The table lists the ionisation energy and band gap of 8 films that contain phosphorus, as calculated with SCAN in GPAW. The calculations were performed on structures previously relaxed at the PBE level.

\begin{tabular}{lrrrr}
\hline
crystal & crystal structure & film & ionisation energy (eV) & band gap (eV) \\
\hline
GaAlP2(100) & P-4m2 & 17.5 Å & 5.78 & 1.42 \\
AlGa4P5(100) & Imm2 & 7.8 Å & 5.75 & 1.62 \\
Al2Ga3AsP4(100) & Imm2 & 7.9 Å & 5.72 & 1.62 \\
Al6As5P(10-10) & P31m & 18.1 Å & 5.61 & 1.82 \\
AlGa2As2P(11-20) & P3m1 & 8.0 Å & 5.48 & 1.42 \\
InP(110) & zinc blende & 10.5 Å & 5.42 & 1.31 \\
Ga4In2SbAsP4(100) & – & 8 Å, Sb at the surface & 5.19 & 1.36 \\
Ga3Sb2P(010) & Imm2 & 12.7 Å & 4.68 & 0.35 \\
\hline
\end{tabular}

Crystals with a larger band gap tend to have a higher ionisation energy as well. This tendency is not followed by Al6As5P(10-10) and GaAlP2(100). Although Al6As5P(10-10) has the larger band gap (1.82 eV against 1.42 eV), its ionisation energy is lower (5.61 eV against 5.78 eV).